The following table gives the estimated Vickers hardness, Poisson's ratio and mean nearest-neighbour distance for 14 crystals that contain aluminium. The values are results of GFN1-xTB calculations run in tblite.

```
crystal            estimated Vickers hardness (GPa)  Poisson's ratio  mean nearest-neighbour distance (Å)
Al8As5P3 (Amm2)                                 4.8           0.2992                               2.3872
AlGaInAs3 (Cc)                                  3.3           0.3198                               2.4260
AlGa4As3P2 (Cm)                                 4.9           0.2708                               2.4309
AlGa4InAs6 (P3m1)                               3.9           0.3128                               2.4689
Al8As5P3 (P2)                                   4.9           0.2963                               2.3869
Al5InAs4P2 (Pmm2)                               3.9           0.3322                               2.4091
Al3As2P (Cm)                                    4.8           0.2997                               2.3862
Al4GaAs5 (R3m)                                  4.3           0.3084                               2.4225
Al4As3P (Pc)                                    4.6           0.3048                               2.3893
Al4AsP3 (R3m)                                   5.4           0.2806                               2.3904
Al2Ga6As7P (Cm)                                 4.4           0.2785                               2.4430
Al5Ga2As6P (Cm)                                 4.6           0.2977                               2.4132
Al5BAs6 (Pmm2)                                  4.8           0.3147                               2.2989
Al3GaIn2P6 (Cm)                                 5.0           0.2966                               2.4168
```

The crystals Al5InAs4P2 and AlGa4As3P2 mark the two ends of the range in Poisson's ratio, with 0.3322 and 0.2708, respectively. Crystals with a higher Poisson's ratio tend to have a lower estimated Vickers hardness, although the relation is not strict. The trend does not hold for all pairs. The Poisson's ratio of Al8As5P3 (Amm2) is higher than that of Al2Ga6As7P (0.2992 against 0.2785), but its estimated Vickers hardness is higher (4.8 GPa against 4.4 GPa). The crystals AlGa4InAs6 and Al5BAs6 have nearly the same Poisson's ratio (0.3128 and 0.3147) but clearly different values of estimated Vickers hardness (3.9 GPa and 4.8 GPa). The 4 crystals that contain indium have a mean Poisson's ratio of 0.3154, compared with 0.2951 for the remaining ones.